# Ionisation energy and band gap of films that contain gallium

Calculations with HSEsol, run in VASP, provide the ionisation energy and band gap of the 14 films that contain gallium listed below. All calculations start from geometries that had been relaxed with PBEsol.

```
crystal,crystal structure,film,ionisation energy (eV),band gap (eV)
Ga3AlN4(010),Cm,4.7 Å,6.3,2.679
AlGaCu2O4(001),Pnnm,4.4 Å,5.6,2.255
GaCuO2(11-20),P6_3/mmc,4.5 Å,5.6,2.003
Al3Ga2As3P2(100),Imm2,7.9 Å,5.8,1.729
AlGaPN(11-20),P3m1,8.7 Å,5.4,1.593
GaIn3N4(010),Cm,6.9 Å,6.1,1.583
GaAs(110),zinc blende,16.1 Å,5.4,1.502
Ga3SbAsP(11-20),P3m1,8.1 Å,5.3,1.427
Y2ScGaN4(010),Cm,8.1 Å,4.0,1.409
Ga3SbAs2(11-20),P3m1,8.2 Å,5.3,1.387
GaAlSb2(11-20),R3m,8.7 Å,5.1,1.184
GaIn2As3(11-20),P3m1,6.3 Å,5.4,0.867
Ga2BiAs(110),–,"9 Å, As at the surface",4.8,0.435
GaN(110),–,"8 Å, Ga at the surface",5.1,0.185
```

- As a rule, those crystals whose ionisation energy is higher also have a band gap that is larger.
- An exception is GaIn2As3(11-20) compared with Y2ScGaN4(010). Its ionisation energy is higher: 5.4 eV versus 4.0 eV. Its band gap is smaller: 0.867 eV versus 1.409 eV.
- The band gap ranges from 0.185 eV for GaN(110) to 2.679 eV for Ga3AlN4(010).
- The 5 crystals that contain aluminium have a mean band gap of 1.888 eV, compared with 1.200 eV for the others.